Here are 11 crystals that contain arsenic with their mean nearest-neighbour distance and density. The values come from PBEsol calculations run in the unnamed code. No calculation is behind the mean atomic mass. It is read off the formula. Keep in mind that some of these crystals exist only on paper. Calculations of this kind don't show which ones can be made.

| crystal | structure | mean atomic mass (u) | mean nearest-neighbour distance (Å) | density (g/cm³) |
|---|---|---|---|---|
| KAg2AsO4 | I-42m | 49.22 | 2.008 | 5.4 |
| Ga2AsN | F-43m | 57.09 | 2.114 | 5.6 |
| Ga2AsP | Pm | 61.34 | 2.384 | 4.8 |
| Ga7As6P | R3 | 69.18 | 2.417 | 5.2 |
| ZnSiSbAs | I2_12_12_1 | 72.54 | 2.458 | 5.0 |
| AlGaIn2As4 | Pm | 78.25 | 2.495 | 5.1 |
| AlGa2In3As6 | C2 | 80.03 | 2.510 | 5.2 |
| Hf3AsPS3 | P-6 | 92.19 | 2.541 | 8.0 |
| AlInAs2 | Amm2 | 72.91 | 2.720 | 5.9 |
| YScAsTe | Cm | 84.10 | 2.783 | 5.8 |
| Ba2Ag2AsP | P-6m2 | 99.38 | 2.862 | 6.4 |

Of all the crystals here, KAg2AsO4 has the smallest mean nearest-neighbour distance, 2.008 Å, and Ba2Ag2AsP the largest, 2.862 Å. There is a rough trend. A higher mean atomic mass usually comes with a larger mean nearest-neighbour distance. Compare AlGa2In3As6 and AlInAs2: AlGa2In3As6 has a mean atomic mass of 80.03 u and AlInAs2 one of 72.91 u, so AlGa2In3As6 has the higher mean atomic mass. Its mean nearest-neighbour distance is smaller, though: 2.510 Å for AlGa2In3As6, 2.720 Å for AlInAs2.